Shear modulus, band gap and elastic constant C44 of crystals of three elements

Each row holds one of 18 crystals of three elements, with its shear modulus, band gap and elastic constant C44 as calculated by PBE in the unnamed plane-wave code. Band gaps calculated with PBE usually come out smaller than measured ones.

| crystal | structure | shear modulus (GPa) | band gap (eV) | C44 (GPa) |
|---|---|---|---|---|
| SiGeO4 | I-4 | 24 | 4.61 | 24 |
| TiRuO4 | P-42_1m | 96 | 0.00 | 112 |
| GeSn5N8 | I-4 | 46 | 0.25 | 76 |
| ZnCuS2 | P3m1 | 26 | 0.00 | 20 |
| CeSnO4 | I4_1/amd | 33 | 1.56 | 39 |
| ScInN2 | P4/mmm | 111 | 0.41 | 126 |
| CaZnO2 | P-6m2 | 34 | 0.77 | 61 |
| Rb2ClF | P4/mbm | 7 | 4.39 | 3 |
| AlIn2N3 | P3m1 | 63 | 0.18 | 52 |
| In3Sb2As | I-4m2 | 21 | 0.00 | 27 |
| Mg5ZnSe6 | R3 | 17 | 2.27 | 15 |
| MgHfO3 | P4/mbm | 46 | 1.97 | 12 |
| LiAgS | I4/mmm | 6 | 1.94 | 1 |
| Sc3InN4 | Pm-3m | 130 | 0.51 | 147 |
| GaInO3 | R-3 | 69 | 1.48 | 61 |
| GeSn2N4 | I-42d | 51 | 0.34 | 90 |
| Al3GaSe6 | R3 | 32 | 0.42 | 26 |
| AuRhSn2 | P-3m1 | 33 | 0.00 | 43 |

Sc3InN4 has the highest elastic constant C44 in the table, at 147 GPa, and LiAgS has the lowest, at 1 GPa. As a rule, though not without exceptions, the shear modulus is higher where the elastic constant C44 is higher. In3Sb2As and MgHfO3 run against this tendency: In3Sb2As has the higher elastic constant C44 (27 GPa against 12 GPa), yet its shear modulus is lower (21 GPa against 46 GPa).